Here we turn to 8 crystals that contain sulfur. Their effective hole mass, density and effective electron mass, as listed in the table, come from calculations with r2SCAN performed in VASP.

```
crystal             hole mass (mₑ)  density (g/cm³)  electron mass (mₑ)
In6TeSe2S12 (I4/m)            1.59            4.233               0.303
Mg3Se2S (Cmc2_1)              0.68            2.920               0.233
MgCu2GeSe2S2 (C2)             0.41            4.444               0.162
In2CdS4 (spinel)              0.96            4.793               0.140
GaAuS2 (I-42d)                0.19            6.502               0.077
RbBS3 (P2_1/c)                1.63            2.677               1.558
TiSnS4 (P-4m2)                0.62            3.736               0.530
Mg2Cd3Hg3S8 (P222)            0.37            5.178               0.155
```

The table shows a general tendency for the density to decrease with increasing effective electron mass, even if individual crystals depart from it. The tendency is not without exceptions. Thus In6TeSe2S12 has a larger effective electron mass than Mg3Se2S (0.303 mₑ against 0.233 mₑ), yet its density is higher: 4.233 g/cm³ compared with 2.920 g/cm³. No crystal in the table exceeds GaAuS2 in density (6.502 g/cm³), and none falls below RbBS3 (2.677 g/cm³).